# Elastic constant C13, elastic constant C11 and formation energy across crystals of three elements

Below are MACE-MPA-0 values of elastic constant C13, elastic constant C11 and formation energy for 12 crystals of three elements, obtained with MACE 0.3.16.

| crystal | structure | C13 (GPa) | C11 (GPa) | formation energy (eV/atom) |
|---|---|---|---|---|
| CoCu2Ag | P6/mmm | 44.8 | 158 | 0.543 |
| Ga2Cu3Ag3 | P-6m2 | 79.9 | 129 | 0.015 |
| Al3CuAg | P3m1 | 55.8 | 126 | -0.054 |
| CaAg4As2 | R-3m | 31.7 | 113 | -0.295 |
| FeCoB2 | I-4m2 | 163.7 | 337 | -0.360 |
| CdZnS2 | P3m1 | 36.7 | 85 | -0.701 |
| Hf3Ge3N8 | R-3m | 114.7 | 391 | -0.761 |
| ScInN2 | P4/nmm | 112.1 | 326 | -0.812 |
| HfNb4N5 | I4/mmm | 197.5 | 472 | -1.157 |
| Mg6TeS5 | P3m1 | 37.2 | 70 | -1.310 |
| Ta3NbO8 | P4/mmm | 202.2 | 383 | -2.521 |
| ZrSiO4 | P-42_1m | 126.0 | 280 | -2.979 |

- Where the elastic constant C11 is higher, the elastic constant C13 is usually higher too.
- The trend does not hold for CaAg4As2 and Mg6TeS5: with a higher elastic constant C11 (113 GPa against 70 GPa), CaAg4As2 has a lower elastic constant C13 (31.7 GPa against 37.2 GPa).
- HfNb4N5 has the highest elastic constant C11 (472 GPa), Mg6TeS5 the lowest (70 GPa).
- A mean elastic constant C11 of 396 GPa holds for the 3 crystals that contain nitrogen, compared with 187 GPa for the others.